What we had here were 9 crystals of space group Cm, and for each of them we calculated the density, volume per atom and band gap with PBE, using the unnamed plane-wave code.

| crystal | density (g/cm³) | volume per atom (Å³) | band gap (eV) |
|---|---|---|---|
| CrW2N3 | 12.988 | 9.84 | 0.000 |
| TiNb5C3N3 | 7.492 | 10.91 | 0.000 |
| Y2TaPO8 | 6.050 | 11.84 | 2.779 |
| Y2TaAsO8 | 6.247 | 12.44 | 2.574 |
| Y2TaNO8 | 5.424 | 12.78 | 0.421 |
| Si8GeSnC2 | 3.419 | 17.81 | 0.000 |
| Si7Ge2Sn | 3.420 | 22.36 | 0.299 |
| Al3GaIn2P6 | 3.469 | 22.58 | 1.476 |
| SiGe5Sn6 | 5.144 | 29.68 | 0.000 |

The largest volume per atom in the table belonged to SiGe5Sn6 (29.68 Å³), and the smallest volume per atom belonged to CrW2N3 (9.84 Å³). On the whole, volume per atom and density pulled in opposite directions here. Where the volume per atom was larger, the density was mostly lower.

SiGe5Sn6 and Si8GeSnC2 were among the cases that broke the trend. With 29.68 Å³, SiGe5Sn6 had a volume per atom that was larger than the 17.81 Å³ of Si8GeSnC2, and still its density of 5.144 g/cm³ was higher than the 3.419 g/cm³ of Si8GeSnC2. We saw that SiGe5Sn6 was denser than Si8GeSnC2 despite the larger volume per atom. Its atoms were simply heavier on average, at 92 u versus 37 u. When we split the table, the 3 crystals that contain germanium averaged a volume per atom of 23.28 Å³ and the rest one of 13.40 Å³. In the series Y2TaNO8 12.78 Å³, Y2TaPO8 11.84 Å³, Y2TaAsO8 12.44 Å³, with only one element changed down a group, the volume per atom did not rise or fall all the way through.

Band gaps calculated with PBE are usually smaller than measured ones. Volumes from PBE are usually a bit larger than measured ones, and the densities correspondingly a bit too low. Whether each of these crystals can be made was not something these calculations could answer, and some of them exist only on paper.